Calculated with PBEsol in VASP: defect formation energy and outward shift of the neighbours of 14 point defects in crystals that contain arsenic.

```json
[
  {"crystal": "AlGaAsP", "crystal structure": "Pmm2", "defect": "As-on-P antisite, cell of 32 atoms", "defect formation energy (eV)": 0.2, "mean outward shift of neighbours (Å)": 0.1},
  {"crystal": "In4SbAs2P", "crystal structure": "Pmm2", "defect": "Sb-on-P antisite, cell of 32 atoms", "defect formation energy (eV)": 0.4, "mean outward shift of neighbours (Å)": 0.2},
  {"crystal": "Ga2In3Sb2As3", "crystal structure": "R3m", "defect": "In-on-Sb antisite (next to 4 In), cell of 30 atoms", "defect formation energy (eV)": 1.0, "mean outward shift of neighbours (Å)": 0.0},
  {"crystal": "ZrZn4As2P2", "crystal structure": "P4/mmm", "defect": "P-on-Zn antisite, cell of 36 atoms", "defect formation energy (eV)": 1.0, "mean outward shift of neighbours (Å)": 0.0},
  {"crystal": "AlGaSbAs", "crystal structure": "R3m", "defect": "Ga-on-As antisite, cell of 28 atoms", "defect formation energy (eV)": 1.7, "mean outward shift of neighbours (Å)": 0.0},
  {"crystal": "NiAs", "crystal structure": "NiAs type", "defect": "Ni-on-As antisite, cell of 32 atoms", "defect formation energy (eV)": 2.0, "mean outward shift of neighbours (Å)": 0.0},
  {"crystal": "GaIn3Sb3As", "crystal structure": "Pmm2", "defect": "Ga vacancy, cell of 31 atoms", "defect formation energy (eV)": 2.2, "mean outward shift of neighbours (Å)": -0.2},
  {"crystal": "Al2GaAs2P", "crystal structure": "P3m1", "defect": "As-on-Al antisite (next to 3 As and 1 P), cell of 24 atoms", "defect formation energy (eV)": 2.3, "mean outward shift of neighbours (Å)": 0.1},
  {"crystal": "GaIn5As5P", "crystal structure": "P3m1", "defect": "As vacancy (site 3 of 5), cell of 35 atoms", "defect formation energy (eV)": 2.3, "mean outward shift of neighbours (Å)": -0.4},
  {"crystal": "AlGa2Sb2As", "crystal structure": "Imm2", "defect": "Ga vacancy (next to 2 As and 2 Sb), cell of 29 atoms", "defect formation energy (eV)": 2.3, "mean outward shift of neighbours (Å)": -0.3},
  {"crystal": "AlGa5As4P2", "crystal structure": "Pm", "defect": "As vacancy (site 2 of 4), cell of 23 atoms", "defect formation energy (eV)": 3.0, "mean outward shift of neighbours (Å)": -0.2},
  {"crystal": "WMoAsP3", "crystal structure": "Cm", "defect": "P vacancy (next to 1 P), cell of 35 atoms", "defect formation energy (eV)": 3.4, "mean outward shift of neighbours (Å)": -0.2},
  {"crystal": "AlIn2As3", "crystal structure": "I-4m2", "defect": "Al vacancy, cell of 29 atoms", "defect formation energy (eV)": 3.7, "mean outward shift of neighbours (Å)": -0.3},
  {"crystal": "Al8As5P3", "crystal structure": "R3m", "defect": "Al vacancy (site 8 of 8), cell of 47 atoms", "defect formation energy (eV)": 3.9, "mean outward shift of neighbours (Å)": -0.3}
]
```

Of all entries, the Al vacancy in Al8As5P3 shows the highest defect formation energy (3.9 eV) and the As-on-P antisite in AlGaAsP the lowest (0.2 eV). Mostly, the defect formation energy is lower in crystals whose outward shift of the neighbours is larger. The tendency does not always hold. For the As-on-Al antisite in Al2GaAs2P, the outward shift of the neighbours is larger than for the In-on-Sb antisite in Ga2In3Sb2As3 (0.1 Å against 0.0 Å), and still its defect formation energy is higher (2.3 eV against 1.0 eV).

Each defect is neutral, and its energy counts atoms exchanged with the pure elements.